This table gives Poisson's ratio and formation energy for 9 crystals of space group P4/mmm. The values are not measured. They were calculated with MACE-MPA-0, using MACE 0.3.16.

| crystal | Poisson's ratio | formation energy (eV/atom) |
|---|---|---|
| MgZr2N3Cl | 0.2982 | -1.473 |
| Ti2NbRu3 | 0.3519 | -0.584 |
| La2Ga8Co | 0.2178 | -0.462 |
| La2CuSi | 0.4262 | -0.340 |
| Fe2CoNi4Pd | 0.2989 | -0.050 |
| MnCoNi6 | 0.2800 | -0.049 |
| Fe6NiPt | 0.3552 | -0.022 |
| Fe2CoNi | 0.3512 | -0.002 |
| GaInSb2 | 0.3301 | 0.045 |

The formation energy is highest for GaInSb2, at 0.045 eV/atom, and lowest for MgZr2N3Cl, at -1.473 eV/atom. Knowing the Poisson's ratio of a crystal in this table does not tell us much about its formation energy. Although MgZr2N3Cl and Fe2CoNi4Pd are almost equal in Poisson's ratio (0.2982, 0.2989), they differ clearly in formation energy (-1.473 eV/atom, -0.050 eV/atom).